**Band gaps in a set of crystals that contain scandium**

The table below lists band gaps for 11 crystals that contain scandium, calculated with GLLB-SC in GPAW. Before these calculations, all structures were relaxed with r2SCAN. The mean atomic mass needs no calculation, since it follows from the formula of each crystal.

```
crystal     structure  mean atomic mass (u)  band gap (eV)
KScSn2O6         Amm2                  41.7            3.4
Sc2InN3        I4/mmm                  41.1            2.0
Sc3InN4          Pmm2                  38.2            2.6
ScGaN2           P3m1                  35.7            3.7
Sc5GaN6          Amm2                  31.5            2.3
Ba2ScNbO6      P4/mmm                  50.9            2.2
ScNbPb2O6      P4/mmm                  64.8            3.0
Sc2GaInSe6         R3                  74.8            1.8
YScTa2O8           P2                  52.0            6.9
Mg2ScNbO6      P4/mmm                  28.2            4.0
YScInN3          C2/m                  48.5            2.8
```

Knowing the mean atomic mass of a crystal here says little about its band gap.